# Computed density of states near the Fermi level and substitution energy of point defects in crystals that contain lanthanum

The following table holds the density of states near the Fermi level and substitution energy of 9 point defects in crystals that contain lanthanum. Each value was obtained from an LDA calculation in VASP 6.6.1.

\begin{tabular}{lrrrr}
\hline
crystal & crystal structure & defect & DOS within 0.4 eV of the Fermi level (states/eV per atom) & substitution energy (eV) \\
\hline
La2Sb & I4/mmm & As-doped, cell of 30 atoms & 1.12 & -0.216 \\
LaNiBN & P4/nmm & Cu-doped, cell of 32 atoms & 0.39 & 0.949 \\
BaLaAuSi3 & Amm2 & Bi-doped, cell of 24 atoms & 0.51 & 0.298 \\
La3YAs4 & I4/mmm & Sc-doped, cell of 32 atoms & 0.17 & 0.899 \\
La3Si3Sb & P-6m2 & Sn-doped, cell of 28 atoms & 0.53 & 0.094 \\
LaSe & rock salt & P-doped, cell of 32 atoms & 0.56 & 0.639 \\
LaPd2Sb2 & P4/nmm & Sr-doped, cell of 30 atoms & 0.40 & 0.505 \\
LaY3Se4 & Pm-3m & Zr-doped, cell of 32 atoms & 0.52 & 1.287 \\
LaNdH6 & R-3m & Lu-doped, cell of 32 atoms & 0.62 & -0.154 \\
\hline
\end{tabular}

The density of states near the Fermi level and the substitution energy broadly run in opposite directions. Compare P-doped LaSe with Bi-doped BaLaAuSi3. The density of states near the Fermi level is 0.56 states/eV per atom for P-doped LaSe and 0.51 states/eV per atom for Bi-doped BaLaAuSi3. The substitution energy, however, is 0.639 eV for P-doped LaSe and 0.298 eV for Bi-doped BaLaAuSi3, so it is higher for P-doped LaSe. At 1.12 states/eV per atom, the density of states near the Fermi level of As-doped La2Sb is the highest in the table. At the other end stands Sc-doped La3YAs4, with 0.17 states/eV per atom. For the 3 crystals that contain antimony, the mean density of states near the Fermi level is 0.68 states/eV per atom. It is 0.46 states/eV per atom for all other crystals.

The defect energies are for neutral defects. They assume that atoms are exchanged with the pure elements.